We calculated the density of states near the Fermi level and substitution energy of 8 point defects in crystals that contain titanium with PBEsol, using VASP 6.6.1. The table shows the results.

| crystal | crystal structure | defect | DOS within 0.4 eV of the Fermi level (states/eV per atom) | substitution energy (eV) |
|---|---|---|---|---|
| Ti2WMoSi4 | Pmm2 | Pb-doped, cell of 32 atoms | 0.51 | 4.611 |
| TiMoN2 | P-3m1 | P-doped, cell of 36 atoms | 0.39 | 3.142 |
| Ti3NbCN3 | R3m | Mo-doped, cell of 32 atoms | 0.36 | 2.976 |
| ZrTiCoSi2 | I-4m2 | Mn-doped, cell of 25 atoms | 0.81 | 2.952 |
| Ti2CN | P4/mmm | Se-doped, cell of 32 atoms | 0.35 | 2.822 |
| Ti8N5 | P-4m2 | C-doped, cell of 26 atoms | 0.54 | 2.208 |
| TiReSi | P-62m | Ag-doped, cell of 27 atoms | 0.35 | 1.773 |
| Ti4AlGeC2 | P-6m2 | Sb-doped, cell of 32 atoms | 0.40 | 0.486 |

Comparing the substitution energy with the density of states near the Fermi level across the table reveals no clear pattern. Grouping the crystals shows that the 3 which contain carbon reach a mean density of states near the Fermi level of 0.37 states/eV per atom, against 0.52 states/eV per atom for the others.